## Log entry: minimum direct gaps of crystals with the spinel structure

For 6 crystals with the spinel structure I ran PBE0@PBE calculations in GPAW 26.7.0 to get the minimum direct gaps. The values are in the table. Geometries: relaxed earlier with PBEsol, then kept fixed for these calculations. The mean atomic mass is not a result of the calculations. It follows from the formula.

```
crystal	minimum direct gap (eV)	mean atomic mass (u)
ZnGa2O4	5.180	38
ZnIn2O4	3.603	51
MgAl2Se4	3.319	56
MgGa2O4	5.788	33
MgAl2S4	4.219	30
ZnAl2O4	6.706	26
```

Where the mean atomic mass is higher, the minimum direct gap is usually smaller. The rule is not strict. I note ZnGa2O4 as an exception. Against MgAl2S4, it has the higher mean atomic mass (38 u against 30 u), while its minimum direct gap is larger (5.180 eV against 4.219 eV). Replacing one element by the next in its group, ZnAl2O4 6.706 eV, ZnGa2O4 5.180 eV, ZnIn2O4 3.603 eV, lowers the minimum direct gap each time.